Elastic constant C44 and Debye temperature in crystals with the rock-salt structure

The table holds the elastic constant C44 and Debye temperature of 10 crystals with the rock-salt structure. All values are my own calculations with AM05, run in SIESTA.

| crystal | C44 (GPa) | elastic Debye temperature (K) |
|---|---|---|
| NbC | 174 | 780.92 |
| TiN | 173 | 949.71 |
| ZrN | 126 | 682.45 |
| HfN | 125 | 508.35 |
| MoC | 122 | 680.62 |
| YAs | 41 | 358.56 |
| PbO | 32 | 251.50 |
| KH | 10 | 307.24 |
| KCl | 7 | 229.19 |
| KI | 4 | 127.27 |

Crystals with a higher elastic constant C44 mostly have a higher Debye temperature as well, though not without exceptions. Compare NbC with TiN: the first has the higher elastic constant C44 (174 GPa against 173 GPa) and still the lower Debye temperature (780.92 K against 949.71 K).